Results for films that contain mercury: surface energy and mean nearest-neighbour distance

The following table gives calculated values for 13 films that contain mercury: the surface energy and mean nearest-neighbour distance, obtained with PET-OMAD-S in UPET.

```
crystal             crystal structure    film  surface energy (J/m²)  mean nearest-neighbour distance (Å)
ZnHgSeS(11-20)                   P3m1   8.0 Å                   0.15                                 2.38
CaHgSb(10-10)                   P-62m   6.9 Å                   0.49                                 3.05
HgS(10-10)                     P6_3mc   7.2 Å                   0.28                                 2.39
Zn4HgTe5(11-20)                   R3m   4.4 Å                   0.23                                 2.58
ZnBeHgTe3(010)                     Cm   8.5 Å                   0.27                                 2.50
Mg2Cd2HgTeSe4(100)                 C2   4.8 Å                   0.55                                 2.53
Ti4HgPbC2(11-20)                P-6m2   7.8 Å                   2.06                                 2.27
CdHgTeS(11-20)                    R3m   4.5 Å                   0.16                                 2.54
Hg2AsI(11-20)                     R3m   4.4 Å                   0.07                                 2.59
Hg3Te2Se(11-20)                  P3m1   4.5 Å                   0.13                                 2.67
Zn3HgS4(11-20)                   P3m1   7.7 Å                   0.33                                 2.29
Be3HgSe2S2(11-20)                 R3m   5.5 Å                   0.33                                 2.15
HgPd(110)                      P4/mmm  10.6 Å                   0.98                                 2.79
```

With 3.05 Å, the mean nearest-neighbour distance of CaHgSb(10-10) is the largest in the table. The mean nearest-neighbour distance of Be3HgSe2S2(11-20), 2.15 Å, is the smallest. In this table, the surface energy and the mean nearest-neighbour distance show no clear relation to each other.